Results for crystals that contain selenium: mean nearest-neighbour distance, minimum direct gap and density

For 11 crystals that contain selenium, the mean nearest-neighbour distance, minimum direct gap and density were calculated with LDA using GPAW. The results are tabulated below. The mean atomic mass was added from the formula and did not come from the calculations.

| crystal | structure | mean nearest-neighbour distance (Å) | mean atomic mass (u) | minimum direct gap (eV) | density (g/cm³) |
|---|---|---|---|---|---|
| W4Te3Se5 | P3m1 | 2.559 | 126 | 0.7 | 9.936 |
| WSeS | R3m | 2.428 | 98 | 1.9 | 8.995 |
| Zn2CdTe2Se | I-4m2 | 2.548 | 96 | 0.8 | 5.989 |
| CdSe | zinc blende | 2.597 | 96 | 0.4 | 5.890 |
| ZnBeTeSe | R3m | 2.302 | 70 | 1.4 | 5.448 |
| NaLiCu2Se2 | P4mm | 2.573 | 52 | 0.4 | 5.285 |
| Mg6ZnCdSe8 | Cmmm | 2.677 | 60 | 0.2 | 5.051 |
| Mg3Zn2Cd3Se8 | Pm | 2.484 | 73 | 1.2 | 4.892 |
| Zn3SeS2 | Cc | 2.305 | 57 | 1.8 | 4.841 |
| SiSe2 | P2_1/c | 2.275 | 62 | 2.0 | 4.165 |
| Mg3SeS2 | P3m1 | 2.439 | 36 | 2.7 | 2.606 |

The mean nearest-neighbour distance was largest for Mg6ZnCdSe8 (2.677 Å) and smallest for SiSe2 (2.275 Å). In most cases, a crystal with a larger mean nearest-neighbour distance showed a smaller minimum direct gap. One case ran the other way: Mg3SeS2, with the larger mean nearest-neighbour distance (2.439 Å against 2.302 Å for ZnBeTeSe), had a minimum direct gap of 2.7 eV, larger than the 1.4 eV of ZnBeTeSe.